## Minimum direct gaps of crystals of space group R3m: calculated values

This table holds calculated minimum direct gaps for 8 crystals of space group R3m. The calculations used AM05 and were run in SIESTA. The geometries come from a prior relaxation carried out with rev-vdW-DF2. Unlike the other columns, the mean atomic mass follows from the formula alone and needs no calculation.

\begin{tabular}{lrr}
\hline
crystal & minimum direct gap (eV) & mean atomic mass (u) \\
\hline
WS2 & 1.9 & 82.7 \\
ZnSnS2 & 1.2 & 62.1 \\
CdSnS2 & 1.0 & 73.8 \\
PbSnS2 & 0.9 & 97.5 \\
HgSnS2 & 0.7 & 95.9 \\
GeSb2Se4 & 0.5 & 90.3 \\
Ge2Bi2Te5 & 0.4 & 133.5 \\
GeSb2Te3S & 0.3 & 104.4 \\
\hline
\end{tabular}

Crystals with a higher mean atomic mass mostly have a smaller minimum direct gap. The tendency does not hold for PbSnS2 and GeSb2Se4. With 97.5 u against 90.3 u, PbSnS2 has the higher mean atomic mass, but its minimum direct gap, 0.9 eV, is larger than that of GeSb2Se4, 0.5 eV. I split the table into the 3 crystals that contain germanium and the others. The mean minimum direct gap is 0.4 eV in the first group and 1.1 eV in the second.